**Calculated work function and density of states near the Fermi level for films that contain copper**

Below are work function and density of states near the Fermi level for 6 films that contain copper. Every value comes from revPBE calculations done in VASP. Structures were relaxed beforehand with PBEsol.

\begin{tabular}{lrrrr}
\hline
crystal & crystal structure & film & work function (eV) & DOS within 0.2 eV of the Fermi level (states/eV per atom) \\
\hline
CoCuPt2(110) & Pmmm & 8.6 Å & 4.985 & 0.984 \\
CuAuSn2(10-10) & – & 7 Å, Sn at the surface & 4.059 & 0.527 \\
Al4CuRh(100) & I422 & 12.0 Å & 4.180 & 0.432 \\
InCuAuSn(10-10) & – & 7 Å, In at the surface & 3.730 & 0.427 \\
GaCuAuSn(10-10) & – & 7 Å, Ga at the surface & 4.073 & 0.387 \\
Cu3Si(100) & I4/mmm & 7.2 Å & 4.452 & 0.260 \\
\hline
\end{tabular}

At the top of the range sits CoCuPt2(110), with a density of states near the Fermi level of 0.984 states/eV per atom. Cu3Si(100) is at the bottom with 0.260 states/eV per atom. For this set, work function shows no obvious dependence on density of states near the Fermi level.